### Computed ionisation energy and minimum direct gap for a set of films that contain antimony

In what follows, 8 films that contain antimony are compared by their ionisation energy and minimum direct gap, all calculated with PBEsol in VASP. Before these calculations, the structures were relaxed with another method, r2SCAN.

```
crystal             crystal structure    film  ionisation energy (eV)  minimum direct gap (eV)
PbSbAsO6(11-20)                  P312   5.2 Å                     6.6                      3.0
Al6SbAs3P2(010)                    Cm  12.1 Å                     5.3                      1.5
AlGa2In2Sb5(11-20)                R3m   4.5 Å                     4.9                      1.3
CdSiSbN(11-20)                   P3m1   7.8 Å                     4.9                      1.0
Ga2SbAs(11-20)                   P3m1  10.6 Å                     4.8                      0.8
GaSb(10-10)                  wurtzite  15.2 Å                     4.5                      0.5
InSb(110)                 zinc blende  13.9 Å                     4.5                      0.5
In6SbAs2P3(10-10)                P31m  19.5 Å                     4.8                      0.5
```

Crystals with a larger minimum direct gap mostly have a higher ionisation energy as well. For the 4 crystals that contain arsenic, the ionisation energy averages 5.4 eV, whereas the other crystals average 4.7 eV.